For 9 films with (010) faces I computed the electron affinity, surface energy and ionisation energy with r2SCAN in the unnamed plane-wave code, and the results are collected in the table below.

| crystal | crystal structure | film | electron affinity (eV) | surface energy (J/m²) | ionisation energy (eV) |
|---|---|---|---|---|---|
| Y2Sc3AlN6(010) | C2/m | 4.9 Å | 2.705 | 2.775 | 2.85 |
| YSc2N3(010) | C2/m | 14.8 Å | 2.420 | 2.418 | 2.89 |
| Sc4AlInN6(010) | C2/m | 14.0 Å | 2.558 | 2.804 | 3.49 |
| Sc4AlN5(010) | Immm | 4.4 Å | 2.445 | 1.211 | 3.65 |
| BaH2(010) | Pnma | 10.3 Å | 0.714 | 0.525 | 3.96 |
| CdSiN2(010) | Pna2_1 | 16.7 Å | 3.893 | 1.916 | 5.74 |
| MgZn3O4(010) | Cm | 8.1 Å | 3.788 | 1.261 | 5.96 |
| MgSc2GeO6(010) | P2_1/c | 8.0 Å | 3.043 | 1.628 | 6.58 |
| SnSiO4(010) | Cmmm | 6.5 Å | 5.477 | 1.216 | 7.84 |

As a rough rule in this table, the electron affinity is larger for crystals whose ionisation energy is higher, although not every pair follows it. This does not hold for BaH2(010) and Y2Sc3AlN6(010): the ionisation energy of BaH2(010) is higher (3.96 eV compared with 2.85 eV), but its electron affinity is smaller, 0.714 eV against 2.705 eV. The 3 crystals that contain oxygen have a mean electron affinity of 4.103 eV, against 2.456 eV for the rest. The electron affinity spans from 0.714 eV for BaH2(010) up to 5.477 eV for SnSiO4(010).